Computed volume per atom, elastic constant C12, maximum zone-centre phonon frequency without LO shift and elastic constant C44 for crystals that contain germanium

Below are volume per atom, elastic constant C12, maximum zone-centre phonon frequency without LO shift and elastic constant C44 of 6 crystals that contain germanium. The values come from PET-OMat-S calculations run in UPET.

```
crystal,structure,volume per atom (Å³),C12 (GPa),"max. phonon at Γ, no LO shift (cm⁻¹)",C44 (GPa)
FeCoSiGe,P4mm,11.54,99,363.35,19.0
Ti6CrGeC4,P-6m2,12.23,119,665.83,91.0
Ni2Ru2SiGe,P4mm,12.86,228,401.93,54.0
CrFeCu4Ge2,R-3m,13.27,106,219.99,6.8
HfTiGe,R3m,19.99,108,276.99,73.1
GeSnTeSe,R3m,28.49,19,161.82,20.7
```

- In most pairs of crystals, the one with the larger volume per atom has the lower maximum zone-centre phonon frequency without LO shift.
- Compare Ti6CrGeC4 and FeCoSiGe: volume per atom is 12.23 Å³ and 11.54 Å³, maximum zone-centre phonon frequency without LO shift is 665.83 cm⁻¹ and 363.35 cm⁻¹. So Ti6CrGeC4 has the larger volume per atom but the higher maximum zone-centre phonon frequency without LO shift.
- Ti6CrGeC4 has the highest maximum zone-centre phonon frequency without LO shift, 665.83 cm⁻¹. GeSnTeSe has the lowest, 161.82 cm⁻¹.